# Calculated entropy at 298 K and Young's modulus of crystals of space group P4/nmm

Calculated values of the entropy at 298 K and Young's modulus for 12 crystals of space group P4/nmm are summarized below. The calculations used PBEsol as implemented in Quantum ESPRESSO 7.5.

| crystal | entropy at 298 K (J/(K·mol of atoms)) | Young's modulus (GPa) |
|---|---|---|
| TaSiAs | 26.29 | 275 |
| SrZnAsF | 34.11 | 85 |
| NaMgAs | 34.25 | 52 |
| BaCuSF | 35.22 | 83 |
| BaClF | 35.65 | 53 |
| NaZnAs | 37.08 | 60 |
| RbLiSe | 37.78 | 36 |
| PbClF | 39.36 | 57 |
| CsLiSe | 40.14 | 32 |
| KNaTe | 44.59 | 25 |
| PbIF | 46.19 | 30 |
| BaICl | 46.95 | 34 |

The highest Young's modulus in the table belongs to TaSiAs (275 GPa), and the lowest to KNaTe (25 GPa). Crystals with a higher entropy at 298 K tend to have a lower Young's modulus, although the trend is not strict. NaZnAs runs against this trend. Its entropy at 298 K is higher than that of NaMgAs (37.08 J/(K·mol of atoms) against 34.25 J/(K·mol of atoms)), yet its Young's modulus is higher (60 GPa against 52 GPa).